**Crystals of two elements: minimum optical phonon frequency, density of states near the Fermi level, Fermi velocity and maximum zone-centre phonon frequency without LO shift**

Below are the minimum optical phonon frequency, density of states near the Fermi level, Fermi velocity and maximum zone-centre phonon frequency without LO shift of 8 crystals of two elements. They come from PBEsol calculations in VASP 6.6.1.

```json
[
  {"crystal": "SnSb", "structure": "P6/mmm", "min. optical phonon at Γ (cm⁻¹)": 18, "DOS within 0.2 eV of the Fermi level (states/eV per atom)": 0.509, "mean Fermi velocity (×10⁵ m/s)": 13.63, "max. phonon at Γ, no LO shift (cm⁻¹)": 132.3},
  {"crystal": "CdAu3", "structure": "Cu3Au type", "min. optical phonon at Γ (cm⁻¹)": 75, "DOS within 0.2 eV of the Fermi level (states/eV per atom)": 0.311, "mean Fermi velocity (×10⁵ m/s)": 11.81, "max. phonon at Γ, no LO shift (cm⁻¹)": 147.9},
  {"crystal": "MgAl", "structure": "P4/mmm", "min. optical phonon at Γ (cm⁻¹)": 204, "DOS within 0.2 eV of the Fermi level (states/eV per atom)": 0.404, "mean Fermi velocity (×10⁵ m/s)": 11.66, "max. phonon at Γ, no LO shift (cm⁻¹)": 280.9},
  {"crystal": "LiAg", "structure": "I4_1/amd", "min. optical phonon at Γ (cm⁻¹)": 113, "DOS within 0.2 eV of the Fermi level (states/eV per atom)": 0.318, "mean Fermi velocity (×10⁵ m/s)": 8.87, "max. phonon at Γ, no LO shift (cm⁻¹)": 370.0},
  {"crystal": "ThBi", "structure": "R-3m", "min. optical phonon at Γ (cm⁻¹)": 51, "DOS within 0.2 eV of the Fermi level (states/eV per atom)": 1.062, "mean Fermi velocity (×10⁵ m/s)": 5.44, "max. phonon at Γ, no LO shift (cm⁻¹)": 135.7},
  {"crystal": "CaLa", "structure": "P4/mmm", "min. optical phonon at Γ (cm⁻¹)": 104, "DOS within 0.2 eV of the Fermi level (states/eV per atom)": 1.570, "mean Fermi velocity (×10⁵ m/s)": 3.18, "max. phonon at Γ, no LO shift (cm⁻¹)": 152.2},
  {"crystal": "Ti2Ni", "structure": "P-3m1", "min. optical phonon at Γ (cm⁻¹)": 106, "DOS within 0.2 eV of the Fermi level (states/eV per atom)": 1.086, "mean Fermi velocity (×10⁵ m/s)": 3.14, "max. phonon at Γ, no LO shift (cm⁻¹)": 286.9},
  {"crystal": "Co2Ni", "structure": "I4/mmm", "min. optical phonon at Γ (cm⁻¹)": 187, "DOS within 0.2 eV of the Fermi level (states/eV per atom)": 1.114, "mean Fermi velocity (×10⁵ m/s)": 3.04, "max. phonon at Γ, no LO shift (cm⁻¹)": 269.6}
]
```

For density of states near the Fermi level, CaLa stands at the top with 1.570 states/eV per atom. CdAu3 stands at the bottom with 0.311 states/eV per atom. The density of states near the Fermi level largely runs against the Fermi velocity. Crystals with a higher Fermi velocity mostly show a lower density of states near the Fermi level. SnSb and LiAg go against this trend. The Fermi velocity of SnSb is higher (13.63 ×10⁵ m/s against 8.87 ×10⁵ m/s). Yet its density of states near the Fermi level is higher: 0.509 states/eV per atom against 0.318 states/eV per atom.